The following table gathers calculated values of the band gap, Young's modulus, mean nearest-neighbour distance and Poisson's ratio for 17 crystals that contain sulfur. All of them come from HSE06 calculations carried out in the unnamed code.

| crystal | structure | band gap (eV) | Young's modulus (GPa) | mean nearest-neighbour distance (Å) | Poisson's ratio |
|---|---|---|---|---|---|
| Mg2Cd3S5 | I-4m2 | 2.9 | 53 | 2.4924 | 0.3512 |
| NaCdAgSiS4 | I-4 | 2.6 | 44 | 2.3160 | 0.3511 |
| Mg2Cd2TeS3 | Cm | 1.8 | 49 | 2.5225 | 0.3439 |
| MgS | wurtzite | 4.5 | 56 | 2.4503 | 0.3429 |
| CdCuAgSiS4 | I-4 | 2.1 | 65 | 2.2688 | 0.3383 |
| MgZnS2 | P3m1 | 3.6 | 68 | 2.3760 | 0.3289 |
| MgCu2SiSe2S2 | Fmm2 | 2.4 | 74 | 2.2673 | 0.3177 |
| AlAgS2 | P3m1 | 2.8 | 90 | 2.4129 | 0.3166 |
| CdPbS2 | C2/m | 1.3 | 71 | 2.7093 | 0.3130 |
| Cd5PbS6 | C2/m | 1.2 | 86 | 2.6836 | 0.3051 |
| ZnS | wurtzite | 3.3 | 89 | 2.3489 | 0.3021 |
| ZnS | R3m | 3.3 | 89 | 2.3489 | 0.3014 |
| ZnGaCuS3 | Cm | 1.8 | 92 | 2.2861 | 0.2988 |
| Cd3PbS4 | Pm-3m | 0.0 | 88 | 2.7967 | 0.2921 |
| Al3CuP2S2 | P-4m2 | 2.3 | 108 | 2.3233 | 0.2875 |
| SrMnSO6 | P312 | 3.8 | 174 | 1.7754 | 0.2823 |
| Ga4Cu2P2Se3S | C2 | 1.3 | 98 | 2.3581 | 0.2793 |

The Poisson's ratio spans a range from 0.2793 for Ga4Cu2P2Se3S to 0.3512 for Mg2Cd3S5. Crystals with a higher Young's modulus mostly show a lower Poisson's ratio, even if a few do not follow this pattern. Compare AlAgS2 with Cd3PbS4. Although AlAgS2 has the higher Young's modulus (90 GPa versus 88 GPa), its Poisson's ratio of 0.3166 is higher than that of Cd3PbS4, which is 0.2921. The 5 crystals that contain magnesium have a mean Poisson's ratio of 0.3369, the others one of 0.3056.